Table of calculated maximum atomic spin moment and density of states near the Fermi level: point defects in crystals that contain copper

The table reports maximum atomic spin moment and density of states near the Fermi level for 11 point defects in crystals that contain copper. These values were not measured but calculated, with PBEsol in the unnamed code.

| crystal | crystal structure | defect | max. spin moment of an atom (μB) | DOS within 0.4 eV of the Fermi level (states/eV per atom) |
|---|---|---|---|---|
| Cu3Sn | P6_3/mmc | 16.7% Mn | 3.35 | 0.44 |
| La2CoCuO6 | R-3 | O interstitial, cell of 41 atoms | 0.93 | 0.53 |
| Cu3Pt | Cu3Au type | 11.1% Fe | 2.95 | 0.51 |
| CoCuSn4 | P4/mmm | Mn-doped, cell of 24 atoms | 2.56 | 0.50 |
| Cr2CuS4 | spinel | Cu-on-Cr antisite, cell of 28 atoms | 2.38 | 0.47 |
| TiTaCo8Cu2 | R3m | 4.17% Au | 1.03 | 1.21 |
| ErYCu2 | Heusler | Li-doped, cell of 32 atoms | 2.54 | 1.68 |
| CoCu4 | C2/m | 8.33% Ni | 1.46 | 0.77 |
| FeCuSe2 | P-42m | Fe-on-Cu antisite (10-fold site), cell of 32 atoms | 2.80 | 0.45 |
| NiCuO4 | Imma | Co-doped, cell of 24 atoms | 0.06 | 0.59 |
| FeCu2SnSe4 | I-42m | C interstitial, cell of 33 atoms | 2.93 | 0.43 |

Crystals with a higher density of states near the Fermi level tend to have a smaller maximum atomic spin moment. The tendency does not hold for Li-doped ErYCu2 and the O interstitial in La2CoCuO6. With a density of states near the Fermi level of 1.68 states/eV per atom, Li-doped ErYCu2 exceeds the O interstitial in La2CoCuO6 (0.53 states/eV per atom), but its maximum atomic spin moment, 2.54 μB, is larger than that of the O interstitial in La2CoCuO6, 0.93 μB.

A further exception is given by Cu3Pt with 11.1% Fe and the Cu-on-Cr antisite in Cr2CuS4: Cu3Pt with 11.1% Fe has the higher density of states near the Fermi level (0.51 states/eV per atom against 0.47 states/eV per atom), yet its maximum atomic spin moment of 2.95 μB is larger than that of the Cu-on-Cr antisite in Cr2CuS4 (2.38 μB). The density of states near the Fermi level is highest for Li-doped ErYCu2 (1.68 states/eV per atom) and lowest for the C interstitial in FeCu2SnSe4 (0.43 states/eV per atom).